Table of outward shift of the neighbours, gap between filled and empty levels, maximum shift of a host atom and defect formation energy for point defects in crystals that contain sulfur

The table below lists the outward shift of the neighbours, gap between filled and empty levels, maximum shift of a host atom and defect formation energy of 7 point defects in crystals that contain sulfur, calculated with r2SCAN in the unnamed code.

| crystal | crystal structure | defect | mean outward shift of neighbours (Å) | gap between filled and empty levels (eV) | max. shift of a host atom (Å) | defect formation energy (eV) |
|---|---|---|---|---|---|---|
| Cd2SeS | P-4m2 | Se-on-Cd antisite, cell of 32 atoms | 0.037 | 1.052 | 0.2 | 3.2 |
| Zn3Hg2S5 | R3m | S vacancy (site 2 of 5), cell of 29 atoms | -0.198 | 0.897 | 0.6 | 4.1 |
| CoSbS | P2_13 | Sb-on-Co antisite, cell of 24 atoms | 0.285 | 0.231 | 0.4 | 3.2 |
| MgZnCd2S4 | Pm | Cd-on-Zn antisite, cell of 32 atoms | 0.168 | 2.227 | 0.2 | 0.2 |
| Zn7CdS8 | P3m1 | S vacancy (site 8 of 8), cell of 47 atoms | -0.184 | 1.881 | 0.8 | 3.7 |
| Zn4SeS3 | P3m1 | S vacancy (site 2 of 3), cell of 31 atoms | -0.195 | 1.630 | 0.6 | 4.2 |
| FeS2 | Pnnm | Fe vacancy, cell of 23 atoms | 0.059 | 0.000 | 0.1 | 2.9 |

The defect formation energy ranges from 0.2 eV for the Cd-on-Zn antisite in MgZnCd2S4 up to 4.2 eV for the S vacancy in Zn4SeS3. In general, where the defect formation energy is higher, the outward shift of the neighbours is smaller, with some exceptions. The Sb-on-Co antisite in CoSbS does not fit this tendency. Its defect formation energy is higher than that of the Fe vacancy in FeS2 (3.2 eV against 2.9 eV), yet its outward shift of the neighbours is larger (0.285 Å against 0.059 Å). The 3 crystals that contain cadmium have a mean defect formation energy of 2.4 eV, the others one of 3.6 eV. Defect energies are given for neutral defects, with atoms exchanged with the pure elements.